## Fermi velocity and density of states near the Fermi level for a set of crystals of two elements

Using CP2K with optB88-vdW, we calculated the Fermi velocity and density of states near the Fermi level of 12 crystals of two elements. Here are the numbers. For the structures, we relied on a prior relaxation with r2SCAN. The mean atomic mass is not a calculated result. It follows directly from the formula.

```
crystal             mean atomic mass (u)  mean Fermi velocity (×10⁵ m/s)  DOS within 0.2 eV of the Fermi level (states/eV per atom)
NbPd2 (I4/mmm)                       102                           3.223                                                      0.734
MoB (Cmcm)                            53                           5.799                                                      0.454
YB2 (P6/mmm)                          37                           6.065                                                      0.317
In2Pd (P4/mmm)                       112                           9.941                                                      0.373
WMo2 (I4/mmm)                        125                           7.084                                                      0.572
LiB (P6_3/mmc)                         9                           5.764                                                      0.150
MgB (P6_3/mmc)                        18                          10.215                                                      0.244
V2In (I4/mmm)                         72                           3.405                                                      0.722
TaPd2 (I4/mmm)                       131                           4.068                                                      0.520
TiMo3 (R-3m)                          84                           5.474                                                      0.798
HgPt3 (Cu3Au type)                   196                           3.827                                                      1.006
MoP (Cmcm)                            63                           5.034                                                      0.609
```

- Broadly speaking, the crystals whose density of states near the Fermi level is higher are the ones whose Fermi velocity is lower.
- One exception is In2Pd compared with LiB: In2Pd has the higher density of states near the Fermi level of the two (0.373 states/eV per atom against 0.150 states/eV per atom), yet its Fermi velocity is higher (9.941 ×10⁵ m/s against 5.764 ×10⁵ m/s).
- The highest Fermi velocity in the table belongs to MgB (10.215 ×10⁵ m/s), and the lowest to NbPd2 (3.223 ×10⁵ m/s).